# Data set of point defects in crystals that contain silver: change in volume per atom and maximum atomic spin moment

For 11 point defects in crystals that contain silver we calculated the change in volume per atom and maximum atomic spin moment with PBEsol, using VASP, and collected the results in the table below.

| crystal | crystal structure | defect | change in volume (%) | max. spin moment of an atom (μB) |
|---|---|---|---|---|
| CsRbAg4I6 | Amm2 | 8.33% Te | -0.81 | 0.3 |
| AlCoAg | P3m1 | Li-doped, cell of 27 atoms | -0.76 | 1.1 |
| NaAgBr2 | R-3m | Se-doped, cell of 28 atoms | -0.50 | 0.2 |
| Ag | fcc | Mn-doped, cell of 27 atoms | -0.41 | 4.1 |
| Ni7Ag | Fm-3m | 14.3% Co | 0.06 | 1.7 |
| GaAgTe2 | I-42d | Ti-doped, cell of 32 atoms | 0.38 | 0.7 |
| Mn2CuAgSb2 | P-4m2 | Te-doped, cell of 24 atoms | 0.61 | 3.6 |
| Cu7Ag2Au3 | P-4m2 | 7.14% Mn | 0.88 | 3.9 |
| Cs2YAgCl6 | Fm-3m | Sr-doped, cell of 40 atoms | 1.09 | 0.2 |
| AlAgO2 | P6_3/mmc | 12.5% Hg, +1% biaxial strain in the (0001) plane | 1.21 | 0.2 |
| Li2NbAgS4 | P-42m | 12.5% Br | 2.00 | 0.4 |

The change in volume per atom ranges from -0.81 % for CsRbAg4I6 with 8.33% Te to 2.00 % for Li2NbAgS4 with 12.5% Br. The maximum atomic spin moment and the change in volume per atom do not follow each other in any clear way here.